The table below gives density and mean nearest-neighbour distance for 12 crystals of space group C2, calculated with SevenNet-l3i5+D3(BJ) using SevenNet. The mean atomic mass is included for reference. It follows from the formula and involves no calculation of the crystal.

| crystal | density (g/cm³) | mean atomic mass (u) | mean nearest-neighbour distance (Å) |
|---|---|---|---|
| TiSi3O8 | 2.179 | 22 | 1.643 |
| Si3GeO8 | 2.805 | 24 | 1.639 |
| SnSiO4 | 3.362 | 35 | 1.768 |
| GeC3O8 | 3.578 | 20 | 1.414 |
| SrZrAl6O12 | 3.682 | 27 | 1.802 |
| YScSi2O7 | 3.711 | 27 | 1.734 |
| Li2Ga2Se3S | 4.010 | 53 | 2.362 |
| Ge2SnO6 | 4.521 | 40 | 1.783 |
| ZrTiI8 | 5.112 | 115 | 2.720 |
| AgAsO2 | 5.491 | 54 | 1.918 |
| Sc2TaNbGe4O16 | 6.188 | 38 | 1.837 |
| LuYTa2O8 | 8.637 | 63 | 1.969 |

- The highest density here is that of LuYTa2O8, 8.637 g/cm³, and the lowest is that of TiSi3O8, 2.179 g/cm³.
- Across the table, a higher density tends to go with a higher mean atomic mass.
- GeC3O8 and Si3GeO8 are an example where the tendency fails: the density of GeC3O8 is higher (3.578 g/cm³ against 2.805 g/cm³), and still its mean atomic mass, 20 u, is lower than the 24 u found for Si3GeO8.
- The lower density of Si3GeO8 comes from the space its atoms occupy. Its volume per atom is 14.06 Å³, while for GeC3O8 it is 9.15 Å³, and this outweighs the heavier atoms of Si3GeO8.
- Likewise, the density of Sc2TaNbGe4O16 (6.188 g/cm³) is higher than the density of Li2Ga2Se3S (4.010 g/cm³), whereas the mean atomic mass of Sc2TaNbGe4O16 (38 u) is lower than that of Li2Ga2Se3S (53 u).
- The atoms of Li2Ga2Se3S are heavier than those of Sc2TaNbGe4O16, but each takes up 21.86 Å³, against 10.18 Å³ in Sc2TaNbGe4O16. That is why Li2Ga2Se3S has the lower density.
- On average, the density is 3.014 g/cm³ for the 4 crystals that contain silicon, and 5.152 g/cm³ for the rest.